What we had here were 9 crystals that contain cadmium, and for each of them we calculated the effective hole mass and volume per atom with r2SCAN, using the unnamed plane-wave code.

```json
[
  {"crystal": "CdSnO3", "structure": "R3c", "hole mass (mₑ)": 2.2, "volume per atom (Å³)": 12.4},
  {"crystal": "MgZnCdO3", "structure": "Cm", "hole mass (mₑ)": 0.8, "volume per atom (Å³)": 13.2},
  {"crystal": "Cr2CdS4", "structure": "spinel", "hole mass (mₑ)": 4.4, "volume per atom (Å³)": 19.4},
  {"crystal": "Zn2CdHgS4", "structure": "P3m1", "hole mass (mₑ)": 0.4, "volume per atom (Å³)": 22.5},
  {"crystal": "Cd5Se4S", "structure": "Imm2", "hole mass (mₑ)": 0.3, "volume per atom (Å³)": 28.1},
  {"crystal": "Cd5TeSe3S", "structure": "Imm2", "hole mass (mₑ)": 0.3, "volume per atom (Å³)": 29.3},
  {"crystal": "Mg2BeCd2Te5", "structure": "R3m", "hole mass (mₑ)": 0.3, "volume per atom (Å³)": 32.1},
  {"crystal": "Cd4HgTe4Se", "structure": "R3m", "hole mass (mₑ)": 0.1, "volume per atom (Å³)": 34.0},
  {"crystal": "Mg4CdHg5Te10", "structure": "C2", "hole mass (mₑ)": 0.2, "volume per atom (Å³)": 34.8}
]
```

The largest effective hole mass in the table belonged to Cr2CdS4 (4.4 mₑ), and the smallest effective hole mass belonged to Cd4HgTe4Se (0.1 mₑ). When we lined up volume per atom against effective hole mass, the crystals with a larger volume per atom mostly had a smaller effective hole mass, though not in every case. An exception we marked was Cr2CdS4. Its volume per atom of 19.4 Å³ was larger than the 12.4 Å³ of CdSnO3, but its effective hole mass of 4.4 mₑ came out larger than the 2.2 mₑ of CdSnO3.